The table below gives the lattice parameter a and density of 12 crystals of space group Pmma that contain nitrogen, calculated with MACE-MPA-0 in MACE. The column for mean atomic mass follows from each formula alone and is independent of the calculations.

```
crystal   a (Å)  density (g/cm³)  mean atomic mass (u)
LuZrNO2  6.0475             7.33                  62.4
YZrNO2   6.0199             5.27                  45.2
LaHfNO2  5.9261             8.55                  72.7
LuHfNO2  5.9168             9.88                  79.9
YHfNO2   5.9157             7.61                  62.7
NbMoN2   5.7623             8.57                  54.2
LaTiNO2  5.6259             6.19                  46.6
LaGeNO2  5.5510             7.15                  51.5
VMoN2    5.5448             7.67                  43.7
Mn2Fe2N  5.2676             7.51                  47.1
NbVN2    5.2267             7.31                  43.0
AlMoN2   5.0656             6.54                  37.7
```

The lattice parameter a ranges from 5.0656 Å for AlMoN2 up to 6.0475 Å for LuZrNO2. The mean atomic mass and the lattice parameter a broadly rise together: entries whose mean atomic mass is higher mostly have a lattice parameter a that is larger too. NbMoN2 and YZrNO2 illustrate an exception: the mean atomic mass of NbMoN2 (54.2 u) is higher than that of YZrNO2 (45.2 u), but the lattice parameter a of NbMoN2 (5.7623 Å) is smaller than that of YZrNO2 (6.0199 Å). Averaged over the 7 crystals that contain oxygen, the lattice parameter a is 5.8576 Å. For the remaining crystals the average is 5.3734 Å.